Crystals of three elements and their calculated formation energy, density, effective hole mass and volume per atom

These 8 crystals of three elements are listed with their formation energy, density, effective hole mass and volume per atom, which we calculated with r2SCAN+D3(BJ) in the unnamed code.

| crystal | formation energy (eV/atom) | density (g/cm³) | hole mass (mₑ) | volume per atom (Å³) |
|---|---|---|---|---|
| ZnH6C2 (P2_1/c) | -0.078 | 1.90 | 1.77 | 9.3 |
| H2C7O6 (P-1) | -0.224 | 1.97 | 1.79 | 10.2 |
| LiPO2 (P3m1) | -1.535 | 2.47 | 0.54 | 11.8 |
| CdHg3O4 (Pm) | -0.596 | 10.55 | 1.08 | 15.3 |
| Mo2SeS3 (Pm) | -0.985 | 5.48 | 0.77 | 18.5 |
| Si2SeS3 (P-3m1) | -0.642 | 3.37 | 0.51 | 19.0 |
| Bi2Sb4Te9 (Cm) | -0.176 | 6.78 | 0.12 | 33.5 |
| Lu2GeTe (I-42d) | -0.694 | 6.53 | 0.61 | 35.0 |

- The density spans from ZnH6C2, at 1.90 g/cm³, to CdHg3O4, at 10.55 g/cm³.
- On the whole, the crystals with a higher density are also the ones with a larger volume per atom.
- The trend fails for CdHg3O4 and Si2SeS3. CdHg3O4 leads in density, 10.55 g/cm³ to 3.37 g/cm³, and yet its volume per atom of 15.3 Å³ is smaller than the 19.0 Å³ of Si2SeS3.
- The relation we use is simple. Density in g/cm³ equals 1.6605 times the mean atomic mass in u, divided by the volume per atom in Å³.